**Table of band gaps for crystals with the spinel structure**

I used FLEUR MaX-R8.1 with LDA (VWN) to calculate the band gaps for 7 crystals with the spinel structure. The table gives the values I obtained. For the geometry of each crystal I used structures relaxed earlier with PBE. The mean atomic mass follows from the formula of each crystal and was not obtained from the calculations.

```
crystal,band gap (eV),mean atomic mass (u)
Fe2CoO4,0.0,33.5
Cr2HgS4,0.0,61.8
MnFe2O4,0.0,32.9
ZnRh2O4,0.7,47.9
In2CdO4,0.8,58.0
MgRh2O4,0.9,42.0
CdAl2O4,2.6,32.9
```

I could not find any clear relation between the band gap and the mean atomic mass in this table.